**Calculated densities of states near the Fermi level of crystals of space group P2/m**

The densities of states near the Fermi level of 7 crystals of space group P2/m were obtained from rSCAN calculations performed with VASP and are collected in the table. The crystal structures had been relaxed beforehand with PBE. The column for the mean atomic mass is given by the formula and does not depend on the calculations.

| crystal | mean atomic mass (u) | DOS within 0.2 eV of the Fermi level (states/eV per atom) |
|---|---|---|
| MnCoB8 | 20.04 | 0.204 |
| Al3WN4 | 40.10 | 0.257 |
| WMo3N4 | 65.96 | 0.425 |
| Ta3WN4 | 97.84 | 0.342 |
| NbMoTe2Se2 | 100.33 | 0.434 |
| NbSnTe2Se2 | 104.13 | 0.431 |
| NbPtTe2Se2 | 116.85 | 0.555 |

The density of states near the Fermi level ranges from 0.204 states/eV per atom for MnCoB8 to 0.555 states/eV per atom for NbPtTe2Se2. Crystals with a higher mean atomic mass tend to have a higher density of states near the Fermi level as well.

Not every pair fits. For Ta3WN4 the mean atomic mass is 97.84 u and the density of states near the Fermi level is 0.342 states/eV per atom. For WMo3N4 they are 65.96 u and 0.425 states/eV per atom. The density of states near the Fermi level of Ta3WN4 is lower, although its mean atomic mass is higher. Averaged over the 3 crystals that contain niobium, the density of states near the Fermi level is 0.473 states/eV per atom. For the remaining crystals, the average is 0.307 states/eV per atom.